Elastic constant C12 and lattice parameter a of crystals of the CsCl type

Given below are elastic constant C12 and lattice parameter a of 16 crystals of the CsCl type, as calculated with PET-OMAD-S using UPET 0.3.1.

| crystal | C12 (GPa) | a (Å) |
|---|---|---|
| MnSi | 191 | 2.767 |
| RuSi | 147 | 2.909 |
| AlCu | 123 | 2.955 |
| AlPt | 194 | 3.059 |
| TiRe | 168 | 3.083 |
| InRh | 154 | 3.188 |
| TiNb | 115 | 3.224 |
| ZrOs | 134 | 3.248 |
| ZrZn | 103 | 3.291 |
| ScAu | 91 | 3.354 |
| ScCd | 62 | 3.484 |
| YZn | 47 | 3.521 |
| LaZn | 53 | 3.677 |
| LaTl | 57 | 3.906 |
| LaMg | 34 | 3.917 |
| RbI | 6 | 4.353 |

The elastic constant C12 ranges from 6 GPa for RbI to 194 GPa for AlPt. A tendency is seen: as the lattice parameter a rises, the elastic constant C12 mostly falls. Against this trend, the elastic constant C12 of InRh (154 GPa) is higher than that of AlCu (123 GPa), even though the lattice parameter a of InRh (3.188 Å) is larger than that of AlCu (2.955 Å). A mean elastic constant C12 of 48 GPa is found for the 3 crystals that contain lanthanum, against 118 GPa for the rest.